Crystals of space group Immm that contain sulfur: transverse speed of sound, mean nearest-neighbour distance and longitudinal speed of sound

Below are 6 crystals of space group Immm that contain sulfur with their transverse speed of sound, mean nearest-neighbour distance and longitudinal speed of sound. All values were calculated with PET-OMat-S using UPET 0.3.1.

```json
[
  {"crystal": "ScMn2S3", "transverse speed of sound (km/s)": 3.3, "mean nearest-neighbour distance (Å)": 2.577, "longitudinal speed of sound (km/s)": 5.930},
  {"crystal": "Sc2MnS3", "transverse speed of sound (km/s)": 3.2, "mean nearest-neighbour distance (Å)": 2.579, "longitudinal speed of sound (km/s)": 6.438},
  {"crystal": "Sn3Se2S", "transverse speed of sound (km/s)": 2.0, "mean nearest-neighbour distance (Å)": 2.966, "longitudinal speed of sound (km/s)": 3.774},
  {"crystal": "Pb5SeS4", "transverse speed of sound (km/s)": 1.8, "mean nearest-neighbour distance (Å)": 3.001, "longitudinal speed of sound (km/s)": 3.328},
  {"crystal": "SnPb2Se2S", "transverse speed of sound (km/s)": 1.8, "mean nearest-neighbour distance (Å)": 3.007, "longitudinal speed of sound (km/s)": 3.353},
  {"crystal": "CdPb2S3", "transverse speed of sound (km/s)": 1.8, "mean nearest-neighbour distance (Å)": 2.826, "longitudinal speed of sound (km/s)": 3.452}
]
```

The longitudinal speed of sound and the mean nearest-neighbour distance broadly run in opposite directions: crystals with a higher longitudinal speed of sound generally have a smaller mean nearest-neighbour distance. For Sc2MnS3 and ScMn2S3 the order is different: Sc2MnS3 has the higher longitudinal speed of sound (6.438 km/s versus 5.930 km/s), while its mean nearest-neighbour distance (2.579 Å) is larger than that of ScMn2S3 (2.577 Å).